The data set covers 10 crystals that contain phosphorus. For each crystal it gives mean nearest-neighbour distance and bulk modulus, calculated with SevenNet-0 using SevenNet 0.13.0.

```
crystal,mean nearest-neighbour distance (Å),bulk modulus (GPa)
Ga2SbP (P-4m2),2.475,54
Ga5Sb2AsP2 (Cm),2.458,54
GaInAsP (Pmn2_1),2.476,56
Ca3BPO3 (P6_3/mmc),1.969,58
CdGeP2 (I-42d),2.421,61
Be4SiGe3As4P4 (Cm),2.239,68
AlGa4P4N (Cm),2.234,72
Al2In2BP5 (Cm),2.268,82
Al6AsP5 (P-4m2),2.390,85
B2PN (P3m1),1.691,237
```

The bulk moduli mostly run against the mean nearest-neighbour distances. A crystal with a larger mean nearest-neighbour distance usually has a lower bulk modulus. Compare Al6AsP5 with Ca3BPO3. The mean nearest-neighbour distance of Al6AsP5, 2.390 Å, is larger than the 1.969 Å of Ca3BPO3. The bulk modulus of Al6AsP5, 85 GPa, is higher than the 58 GPa of Ca3BPO3. This goes against the tendency. For the 3 crystals that contain boron, the bulk modulus averages 126 GPa. For all others it averages 64 GPa.